## Volume per atom and transverse speed of sound calculated for crystals of space group Cm

The table below gives the volume per atom and transverse speed of sound for 9 crystals of space group Cm. All values were obtained from PBEsol calculations carried out in Quantum ESPRESSO.

```json
[
  {"crystal": "Sc2AlInN4", "volume per atom (Å³)": 10.817, "transverse speed of sound (km/s)": 4.92},
  {"crystal": "NbAsP", "volume per atom (Å³)": 16.677, "transverse speed of sound (km/s)": 3.96},
  {"crystal": "Cs2IBrO6", "volume per atom (Å³)": 19.639, "transverse speed of sound (km/s)": 1.61},
  {"crystal": "Ga2Se2S", "volume per atom (Å³)": 23.237, "transverse speed of sound (km/s)": 2.13},
  {"crystal": "Al2Se2S", "volume per atom (Å³)": 23.389, "transverse speed of sound (km/s)": 2.41},
  {"crystal": "Zn3CdSe4", "volume per atom (Å³)": 23.736, "transverse speed of sound (km/s)": 2.07},
  {"crystal": "In2Se2S", "volume per atom (Å³)": 27.489, "transverse speed of sound (km/s)": 1.57},
  {"crystal": "Cd2TeS", "volume per atom (Å³)": 29.296, "transverse speed of sound (km/s)": 1.62},
  {"crystal": "CsRbTeSe4", "volume per atom (Å³)": 32.761, "transverse speed of sound (km/s)": 1.39}
]
```

In general, the volume per atom decreases as the transverse speed of sound increases, so that a higher transverse speed of sound mostly goes with a smaller volume per atom. For Al2Se2S and Cs2IBrO6 the trend is reversed: Al2Se2S has the higher transverse speed of sound of the two (2.41 km/s against 1.61 km/s), while its volume per atom is larger (23.389 Å³ against 19.639 Å³).

It should be kept in mind that such calculations do not establish whether every one of these crystals can be synthesised, and several exist only on paper.